Table of mean nearest-neighbour distance and density of states near the Fermi level for crystals of three elements

The table lists the calculated mean nearest-neighbour distance and density of states near the Fermi level of 18 crystals of three elements, obtained with vdW-DF-C09 in SIESTA. Unlike the other quantities, the mean atomic mass is taken from the formula rather than calculated.

```
crystal,structure,mean nearest-neighbour distance (Å),DOS within 0.2 eV of the Fermi level (states/eV per atom),mean atomic mass (u)
HfPtTe4,P2/m,2.782,0.393,147.33
Pt2TeSe3,P3m1,2.619,0.564,125.78
HfMoSi,Ima2,2.605,0.567,100.84
FePTe3,C2/m,2.494,0.571,93.92
NiAsTe,Immm,2.591,0.625,87.07
BaReO3,P6_3mc,2.181,0.476,74.31
Zn3Ni3Ge2,Pmm2,2.509,0.402,64.68
LuVS6,Pm,2.296,0.286,52.28
LiMo3Se6,P-3m1,2.575,0.578,76.86
MoSnTe4,P3m1,2.896,0.634,120.84
MoSnS4,P3m1,2.504,0.221,57.15
Cd5Te4S,I4/mmm,2.854,0.348,110.45
ZnNiBi2,P-3m1,2.658,0.420,135.51
LaHfPt2,Amm2,2.853,0.635,176.89
KFeF3,I4/mcm,2.194,0.810,30.39
SrFeO3,cubic perovskite,2.055,0.221,38.29
Ti5C2N3,R-3m,2.120,0.317,30.54
SrZrTe6,Amm2,3.093,0.419,118.06
```

Of the crystals listed, SrZrTe6 has the largest mean nearest-neighbour distance (3.093 Å) and SrFeO3 the smallest mean nearest-neighbour distance (2.055 Å). Mean nearest-neighbour distance and mean atomic mass tend to rise together, a larger mean nearest-neighbour distance mostly going with a higher mean atomic mass. Although the mean nearest-neighbour distance of SrZrTe6 is larger than that of HfPtTe4 (3.093 Å against 2.782 Å), its mean atomic mass is lower (118.06 u against 147.33 u). The mean nearest-neighbour distance of Cd5Te4S (2.854 Å) is close to that of LaHfPt2 (2.853 Å), while the mean atomic mass is 110.45 u and 176.89 u respectively.